For 7 crystals of space group P4/nmm I calculated longitudinal speed of sound and lattice parameter a with PBEsol. The runs were done in the unnamed code, and the results are in the table. Mean atomic mass comes from the formula alone, not from the calculations.

| crystal | longitudinal speed of sound (km/s) | a (Å) | mean atomic mass (u) |
|---|---|---|---|
| TiVN | 8.59 | 3.0126 | 38 |
| MgCdO2 | 6.18 | 3.1869 | 42 |
| TaNi | 4.95 | 3.1288 | 120 |
| Pb2SeS | 3.48 | 4.2446 | 131 |
| WMo | 5.71 | 3.1412 | 140 |
| TiVC | 8.45 | 3.0488 | 37 |
| TiVAs | 6.10 | 3.4146 | 58 |

There is an inverse tendency between longitudinal speed of sound and mean atomic mass. Where the longitudinal speed of sound is higher, the mean atomic mass is mostly lower. TiVN goes against this: its longitudinal speed of sound is higher than that of TiVC (8.59 km/s against 8.45 km/s), yet its mean atomic mass is higher (38 u against 37 u).